We calculated mean nearest-neighbour distance and Fermi velocity for 6 crystals that contain germanium. The method was PBEsol. The program was Quantum ESPRESSO. The results are listed below. Mean atomic masses were not calculated by the method. They are taken from the formula.

<table>
<tr><th>crystal</th><th>structure</th><th>mean atomic mass (u)</th><th>mean nearest-neighbour distance (Å)</th><th>mean Fermi velocity (×10⁵ m/s)</th></tr>
<tr><td>PdGe</td><td>CsCl type</td><td>90</td><td>2.70</td><td>8.2</td></tr>
<tr><td>AlCuGe</td><td>half-Heusler</td><td>54</td><td>2.52</td><td>7.6</td></tr>
<tr><td>PtGe2</td><td>fluorite</td><td>113</td><td>2.59</td><td>7.5</td></tr>
<tr><td>HgGeTeSe</td><td>P4/mmm</td><td>120</td><td>2.88</td><td>6.3</td></tr>
<tr><td>MgGeP2</td><td>P3m1</td><td>40</td><td>2.34</td><td>2.7</td></tr>
<tr><td>HfRu2Ge</td><td>P4/mmm</td><td>113</td><td>2.67</td><td>2.7</td></tr>
</table>

- The mean nearest-neighbour distance ranges from 2.34 Å for MgGeP2 to 2.88 Å for HgGeTeSe.
- The mean atomic masses mostly follow the mean nearest-neighbour distances. A crystal with a larger mean nearest-neighbour distance usually has a higher mean atomic mass.
- Compare PdGe with PtGe2. The mean nearest-neighbour distance of PdGe, 2.70 Å, is larger than the 2.59 Å of PtGe2. The mean atomic mass of PdGe, 90 u, is lower than the 113 u of PtGe2. This goes against the tendency.